Computed density and volume per atom of selected crystals that contain silicon

Calculations with PBE in VASP 6.6.1 provided the density and volume per atom of the 13 crystals that contain silicon in the table. Values of the mean atomic mass were obtained from the formula, not from the calculations.

| crystal | density (g/cm³) | volume per atom (Å³) | mean atomic mass (u) |
|---|---|---|---|
| SiC2 (rutile) | 2.84 | 10.2 | 17.37 |
| LiSi2N2 (Cmmm) | 2.98 | 10.1 | 18.22 |
| SiO2 (P3_221) | 2.49 | 13.4 | 20.03 |
| SiO2 (C222_1) | 2.26 | 14.7 | 20.03 |
| MgSi6C6 (P1) | 2.15 | 15.8 | 20.38 |
| Si2N (P2) | 3.09 | 12.6 | 23.39 |
| ZrSi7 (P4/mmm) | 3.90 | 15.3 | 35.98 |
| Si5Se (P-62m) | 2.65 | 22.9 | 36.57 |
| RuSi6 (P4/mmm) | 3.99 | 16.0 | 38.51 |
| GaCu6Si (P1) | 7.90 | 12.6 | 59.89 |
| GdSi3 (Cu3Au type) | 5.55 | 18.1 | 60.38 |
| SiGe3 (I4/mmm) | 5.52 | 18.5 | 61.49 |
| Lu2SiBr2 (P4mm) | 4.14 | 43.1 | 107.57 |

A higher density is mostly accompanied by a higher mean atomic mass in this table. An exception is SiC2: its density is higher than that of MgSi6C6 (2.84 g/cm³ against 2.15 g/cm³), yet its mean atomic mass is lower (17.37 u against 20.38 u). The lower density of MgSi6C6 relative to SiC2 despite its heavier atoms is explained by the volume per atom: 15.8 Å³ for MgSi6C6 and 10.2 Å³ for SiC2. Of the crystals in the table, GaCu6Si has the highest density (7.90 g/cm³) and MgSi6C6 the lowest density (2.15 g/cm³).